For 9 crystals that contain sulfur, the minimum optical phonon frequency and elastic constant C12 were calculated with SevenNet-l3i5 in SevenNet. The results are given in the following table.

| crystal | structure | min. optical phonon at Γ (cm⁻¹) | C12 (GPa) |
|---|---|---|---|
| Li3Bi2PS6 | P-3m1 | -257.74 | 40 |
| Sc2GaInS6 | P-3m1 | -83.22 | 91 |
| Zn6TeS5 | P3m1 | 26.06 | 50 |
| CoNi2SO6 | R3 | 127.72 | 96 |
| Li2NbVS6 | R3 | 79.29 | 35 |
| Zn7Se5S2 | R3m | 27.29 | 46 |
| Re3MoTe4S4 | R3m | 59.31 | 39 |
| LiNbS3 | R-3 | 75.95 | 31 |
| K2Pb2CS | P3m1 | 22.95 | 9 |

From these data, no systematic connection between minimum optical phonon frequency and elastic constant C12 can be identified. The minimum optical phonon frequency ranges from -257.74 cm⁻¹ for Li3Bi2PS6 to 127.72 cm⁻¹ for CoNi2SO6. Where a frequency in this table is negative, it represents an imaginary mode. A structure with such a mode is not stable in this form.